**Calculated density and volume per atom for a set of crystals that contain chlorine**

The table below lists the density and volume per atom of 16 crystals that contain chlorine, calculated with revTPSS in VASP.

```
crystal         structure  density (g/cm³)  volume per atom (Å³)
LaCN2Cl            P2_1/m              4.5                 15.94
YBi2ClO4           P4/mmm              7.6                 16.59
LaBi2ClO4          P4/mmm              7.7                 17.70
Na2HCl               R-3m              1.8                 18.59
CuCl          zinc blende              4.3                 19.25
AgCl            rock salt              5.7                 21.04
NaCl            rock salt              2.1                 22.63
CaCl2            fluorite              2.4                 25.35
Cs2YAgCl6           Fm-3m              3.6                 31.06
Cs2WCl6             Fm-3m              3.9                 31.22
Cs2Ga2Br3Cl3         Fmm2              3.9                 31.71
Cs2In2Br3Cl3         Fmm2              3.8                 36.30
CsCdI2Cl             Pmmm              4.7                 38.00
Cs2Tl2Br3Cl3         Fmm2              4.4                 38.14
CsSnI2Cl             Pmmm              4.2                 42.83
CsPbI2Cl             Pmmm              4.7                 44.43
```

LaBi2ClO4 has the highest density in the set, at 7.7 g/cm³, while the lowest density belongs to Na2HCl, at 1.8 g/cm³. We see no consistent pattern linking density to volume per atom among these crystals. Dividing the mean atomic mass of a crystal by its volume per atom gives its density. Taking the mass in u and the volume in Å³, the factor 1.6605 turns this into g/cm³. The density shows no consistent direction down the group in Cs2Ga2Br3Cl3 3.9 g/cm³, Cs2In2Br3Cl3 3.8 g/cm³, Cs2Tl2Br3Cl3 4.4 g/cm³.